**Films with (100) faces and their ionisation energy, surface energy and minimum direct gap**

SIESTA was used with LDA for all entries. The table holds ionisation energy, surface energy and minimum direct gap. It covers 13 films with (100) faces.

```
crystal,crystal structure,film,ionisation energy (eV),surface energy (J/m²),minimum direct gap (eV)
TaAlO4(100),I-4m2,3.8 Å,7.933,1.124,4.336
TiO2(100),rutile,4.6 Å,8.170,1.111,3.330
ZnSiO3(100),C2/m,5.9 Å,7.390,0.964,3.198
ZrHfO4(100),Pmmn,5.3 Å,4.687,2.169,2.471
Cd3Br4F2(100),I4/mmm,7.9 Å,7.103,0.225,2.361
Cd2SeS(100),Pmn2_1,6.3 Å,6.166,0.501,2.052
SnSiO4(100),P-42_1m,6.7 Å,7.877,1.399,1.857
B3PN2(100),Imm2,5.5 Å,6.058,1.712,1.764
SnO2(100),rutile,4.8 Å,8.104,1.504,1.750
Cd2TeSe(100),Pmn2_1,8.9 Å,5.708,0.395,1.493
GaInTe5(100),I-4,7.9 Å,5.235,0.361,0.968
Sc5InN6(100),C2/m,6.8 Å,3.763,1.615,0.672
SrCu2S2(100),I4/mmm,11.2 Å,3.895,1.258,0.416
```

There is a trend here. Where the minimum direct gap is larger, the ionisation energy is mostly higher as well. Not every pair fits. ZrHfO4(100) has the larger minimum direct gap, 2.471 eV compared with 1.750 eV for SnO2(100). Its ionisation energy, 4.687 eV, is lower than the 8.104 eV of SnO2(100). Among these crystals, TaAlO4(100) has the largest minimum direct gap. SrCu2S2(100) has the smallest one. Split the table into two groups. The 6 crystals that contain oxygen have a mean minimum direct gap of 2.824 eV. The rest average 1.389 eV.